Point defects in crystals that contain zinc and their calculated maximum shift of a host atom and outward shift of the neighbours

In this exercise we examine 10 point defects in crystals that contain zinc. The table reports their maximum shift of a host atom and outward shift of the neighbours, each calculated with PBE as implemented in VASP.

```
crystal     crystal structure                                             defect  max. shift of a host atom (Å)  mean outward shift of neighbours (Å)
Zn4HgTe5                  R3m  Hg-on-Zn antisite (site 1 of 4), cell of 30 atoms                          0.159                                   0.1
MgZn3Te4                P-43m                Zn-on-Mg antisite, cell of 32 atoms                          0.099                                  -0.1
Li6ZnO4              P4_2/nmc  Zn-on-Li antisite (site 2 of 2), cell of 44 atoms                          0.188                                   0.1
MnZn3              Cu3Au type                       Mn vacancy, cell of 31 atoms                          0.029                                   0.0
La2TiZnO6                 R-3                       La vacancy, cell of 29 atoms                          0.258                                   0.3
ZnPd3                P6_3/mmc                       Zn vacancy, cell of 23 atoms                          0.019                                   0.0
Li3Zn2SbO6               C2/m                Li-on-Zn antisite, cell of 36 atoms                          0.164                                   0.0
Mg3ZnN                  Pm-3m                 N-on-Zn antisite, cell of 40 atoms                          0.107                                   0.0
Zn5SeS4                   I-4                 Se-on-S antisite, cell of 30 atoms                          0.092                                   0.1
ZnIn2GeO6                 R-3                In-on-Ge antisite, cell of 40 atoms                          0.195                                   0.2
```

On the whole, crystals with a larger maximum shift of a host atom also have a larger outward shift of the neighbours. The tendency does not hold in every case. Compare the Li-on-Zn antisite in Li3Zn2SbO6 and the Se-on-S antisite in Zn5SeS4: the former has the larger maximum shift of a host atom (0.164 Å against 0.092 Å), but its outward shift of the neighbours is smaller (0.0 Å against 0.1 Å).

The 4 crystals that contain oxygen have a mean maximum shift of a host atom of 0.201 Å, the others one of 0.084 Å. Of the crystals in the table, the La vacancy in La2TiZnO6 has the largest maximum shift of a host atom, at 0.258 Å, and the Zn vacancy in ZnPd3 the smallest, at 0.019 Å.